Listed below are 8 crystals that contain tellurium with their band gaps, as computed with PBEsol in FLEUR MaX-R8.1. The column of mean atomic mass depends only on the formula of each crystal, not on the calculations. As a rule, band gaps obtained with PBEsol fall below the measured ones.

| crystal | structure | band gap (eV) | mean atomic mass (u) |
|---|---|---|---|
| MgZnAl4Te8 | F-43m | 0.63 | 87.03 |
| ZnTe | P6_422 | 0.45 | 96.49 |
| MgCdTe2 | R3m | 1.27 | 97.98 |
| Mg2CdHgTe4 | Cm | 0.96 | 109.00 |
| Ba2TeSe | P4/mmm | 1.58 | 120.31 |
| GaAuTe2 | I4/mcm | 0.00 | 130.47 |
| CsAuTe | Pmma | 1.05 | 152.49 |
| Pb2TeSe | R3m | 0.43 | 155.24 |

- The band gap ranges from 0.00 eV for GaAuTe2 to 1.58 eV for Ba2TeSe.
- No clear relation between the mean atomic mass and the band gap is apparent in the table.
- ZnTe and MgCdTe2 have nearly the same mean atomic mass (96.49 u and 97.98 u) but clearly different values of band gap (0.45 eV and 1.27 eV).